# Table: formation energy, c-axis product of resistivity and mean free path, density and mean nearest-neighbour distance of crystals that contain selenium

This table holds formation energy, c-axis product of resistivity and mean free path, density and mean nearest-neighbour distance of 7 crystals that contain selenium, each computed with PBE+D3(BJ) using GPAW.

```
crystal  structure  formation energy (eV/atom)  c-axis product of resistivity and mean free path (×10⁻¹⁶ Ω m²)  density (g/cm³)  mean nearest-neighbour distance (Å)
PdTeSe        P3m1                       −0.33                                                            15.8              8.1                                 2.61
PtSe2    CdI2 type                       −0.37                                                            30.0              9.9                                 2.53
PtTeSe        P3m1                       −0.38                                                            22.2             10.3                                 2.61
TaSe2         R-3m                       −0.79                                                            41.4              8.8                                 2.59
TaSe2    CdI2 type                       −0.80                                                            27.9              8.9                                 2.60
NbSe2         R-3m                       −0.83                                                            37.1              6.6                                 2.59
NbSe2          R3m                       −0.86                                                            60.4              6.7                                 2.59
```

The c-axis product of resistivity and mean free path ranges from 15.8 ×10⁻¹⁶ Ω m² for PdTeSe to 60.4 ×10⁻¹⁶ Ω m² for NbSe2 (R3m). The formation energy tends to fall as the c-axis product of resistivity and mean free path rises, with some exceptions. PtSe2 and PtTeSe run against this: PtSe2 has the larger c-axis product of resistivity and mean free path (30.0 ×10⁻¹⁶ Ω m² against 22.2 ×10⁻¹⁶ Ω m²), yet its formation energy is higher, −0.37 eV/atom against −0.38 eV/atom.